### Table of minimum direct gap, mean nearest-neighbour distance, formation energy and effective electron mass, crystals that contain lead

Calculations with PBEsol in GPAW gave the minimum direct gap, mean nearest-neighbour distance, formation energy and effective electron mass shown here. The set covers 14 crystals that contain lead.

| crystal | structure | minimum direct gap (eV) | mean nearest-neighbour distance (Å) | formation energy (eV/atom) | electron mass (mₑ) |
|---|---|---|---|---|---|
| KPbIBrCl | Pmmm | 1.121 | 3.13 | -1.259 | 0.15 |
| KPbCl3 | cubic perovskite | 1.750 | 3.02 | -1.443 | 0.24 |
| Rb2CdPbBr6 | P4/mmm | 1.791 | 2.98 | -1.328 | 0.32 |
| Rb2CdPbCl6 | P4/mmm | 2.250 | 2.83 | -1.484 | 0.38 |
| CdPbSe2 | P3m1 | 1.512 | 2.70 | -0.396 | 0.34 |
| Mg2PbS3 | P-3m1 | 1.775 | 2.67 | -1.137 | 0.37 |
| Zn5PbTe6 | P3m1 | 1.124 | 2.66 | -0.329 | 0.60 |
| Cd2PbS3 | Imm2 | 1.831 | 2.56 | -0.509 | 0.62 |
| CaPbO2 | P-6m2 | 1.736 | 2.45 | -1.876 | 1.02 |
| SrHf2PbO6 | Fm-3m | 3.167 | 2.23 | -2.949 | 0.36 |
| ZrHfPb2O6 | Pmm2 | 2.439 | 2.13 | -2.543 | 0.32 |
| PbZrO3 | P4mm | 2.552 | 2.12 | -2.535 | 0.32 |
| ZrAl2PbO6 | P4/mmm | 2.621 | 1.99 | -2.561 | 0.68 |
| WPbO4 | P2_13 | 4.419 | 1.87 | -1.898 | 3.00 |

In most cases, where the minimum direct gap is larger, the mean nearest-neighbour distance is smaller. Compare Rb2CdPbCl6 and CaPbO2. Rb2CdPbCl6 has the larger minimum direct gap, 2.250 eV against 1.736 eV. Its mean nearest-neighbour distance, 2.83 Å, is still larger than the 2.45 Å of CaPbO2. Top of the range in mean nearest-neighbour distance: KPbIBrCl, 3.13 Å. Bottom: WPbO4, 1.87 Å. These results say nothing about whether each crystal can be made. Some of the crystals are only known on paper.